Lattice parameter a and electron–phonon coupling constant across crystals of space group P4/mmm that contain platinum

This section reports the lattice parameter a and electron–phonon coupling constant of 9 crystals of space group P4/mmm that contain platinum. The values were computed at the PBEsol level using the unnamed plane-wave code.

| crystal | a (Å) | electron–phonon coupling λ |
|---|---|---|
| MgTaPt2 | 2.86 | 0.247 |
| NiCu2Pt | 3.63 | 0.219 |
| ZnPt | 2.84 | 0.151 |
| NbPtRh2 | 3.91 | 0.330 |
| NbPtRu2 | 3.90 | 0.441 |
| AgPt5 | 2.77 | 0.471 |
| CuPt | 2.74 | 0.276 |
| MgNbPt2 | 2.86 | 0.232 |
| MgPt2W | 2.79 | 0.367 |

The electron–phonon coupling constant ranges from 0.151 for ZnPt to 0.471 for AgPt5. Knowing the lattice parameter a of a crystal in this table says little about its electron–phonon coupling constant. The lattice parameter a hardly separates AgPt5 (2.77 Å) from CuPt (2.74 Å). The electron–phonon coupling constant does, with 0.471 against 0.276.